Calculated electron affinity, ionisation energy and band gap for a set of films with (10-10) faces

The table below lists the electron affinity, ionisation energy and band gap of 11 films with (10-10) faces, calculated with LDA in CP2K. The atomic positions and cell shapes had already been relaxed with PBE, not with the method used for these calculations.

```
crystal               crystal structure    film  electron affinity (eV)  ionisation energy (eV)  band gap (eV)
Al5InN6(10-10)                     P31m  14.4 Å                   3.805                    6.28           2.47
ZnO(10-10)                     wurtzite  14.2 Å                   5.436                    6.24           0.81
Mg6Te2SeS3(10-10)                  P31m  12.8 Å                   3.929                    6.21           2.28
MgTe(10-10)                    wurtzite  12.0 Å                   3.917                    6.15           2.23
ScInO3(10-10)                  P6_3/mmc   9.0 Å                   4.739                    6.02           1.29
BP(10-10)                      wurtzite  13.8 Å                   4.696                    5.20           0.51
PbS(10-10)                       P6_3mc  10.7 Å                   4.563                    5.20           0.64
TiSiC2(10-10)                    P6_3mc   8.4 Å                   4.571                    5.16           0.59
Al3In3Sb2AsP3(10-10)               P31m  18.9 Å                   4.245                    4.60           0.35
Sc2AlN3(10-10)                    P-3m1  13.4 Å                   3.462                    4.26           0.79
Sc2InN3(10-10)                    P-3m1   8.4 Å                   3.816                    4.12           0.31
```

Of all the crystals in the table, ZnO(10-10) has the largest electron affinity (5.436 eV) and Sc2AlN3(10-10) has the smallest electron affinity (3.462 eV). Knowing the ionisation energy of a crystal in this set tells us little about its electron affinity. Averaged over the 3 crystals that contain nitrogen, the electron affinity is 3.694 eV. For the remaining crystals the mean is 4.512 eV. Al5InN6(10-10) and ZnO(10-10) have nearly the same ionisation energy (6.28 eV and 6.24 eV), but their electron affinity differs clearly: 3.805 eV against 5.436 eV.